These are calculated values, not measured ones: formation energy and density for 7 crystals that contain selenium, computed with SCAN using VASP.

```
crystal    structure  formation energy (eV/atom)  density (g/cm³)
MgSe        wurtzite                      -1.449             3.29
Sn2Pb3Se5       C2/m                      -0.508             7.35
MgSe       NiAs type                      -1.420             4.21
SnSe2          Fd-3m                      -0.354             5.67
SnSe       rock salt                      -0.373             6.07
Cd3TeSeS        P3m1                      -0.616             5.42
LiY3Se2S3      P-62m                      -1.745             2.83
```

There is a tendency for the formation energy to be higher where the density is higher. Sn2Pb3Se5 has a higher density than SnSe2 (7.35 g/cm³ vs. 5.67 g/cm³), yet the formation energy of Sn2Pb3Se5 is lower: -0.508 eV/atom vs. -0.354 eV/atom. The formation energy ranges from -1.745 eV/atom for LiY3Se2S3 up to -0.354 eV/atom for SnSe2. For the 3 crystals that contain tin, the mean formation energy comes to -0.412 eV/atom, compared with -1.308 eV/atom for all other entries.